For this screening we calculated the volume per atom and density of 11 crystals of space group P2_1/c using MACE-MPA-0+D3(BJ) as implemented in MACE, and the results are collected in the table. Unlike the other columns, the mean atomic mass is taken straight from the formula.

```
crystal  mean atomic mass (u)  volume per atom (Å³)  density (g/cm³)
HfO2                     70.2                 11.57            10.07
AgP2                     56.6                 17.91             5.25
TiO2                     26.6                  9.68             4.57
As2S3                    49.2                 22.50             3.63
NaNbCl6                  41.1                 26.08             2.62
TeSeO6                   37.8                 11.15             5.63
LiScTe4                  93.7                 27.45             5.67
BaPSe3                   81.0                 28.68             4.69
ZrO2                     41.1                 12.08             5.64
PtI2                    149.6                 30.84             8.06
H4CSN2                    9.5                 11.62             1.36
```

Among these crystals, PtI2 has the largest volume per atom, at 30.84 Å³, while TiO2 has the smallest volume per atom, at 9.68 Å³. Sorting the table by mean atomic mass shows that the volume per atom mostly increases along with it, in the sense that a higher mean atomic mass tends to go with a larger volume per atom. An exception to this trend shows up with HfO2 and NaNbCl6. Although HfO2 has the higher mean atomic mass of the two (70.2 u against 41.1 u), its volume per atom is smaller, at 11.57 Å³ against 26.08 Å³. TeSeO6 and H4CSN2 break the pattern as well: TeSeO6 has the higher mean atomic mass (37.8 u against 9.5 u), yet its volume per atom is smaller than that of H4CSN2 (11.15 Å³ against 11.62 Å³). The 4 crystals that contain oxygen have a mean volume per atom of 11.12 Å³, compared with 23.58 Å³ for the rest. Replacing one element by heavier members of its group gives TiO2 9.68 Å³, ZrO2 12.08 Å³, HfO2 11.57 Å³, with the volume per atom moving up and down rather than one way.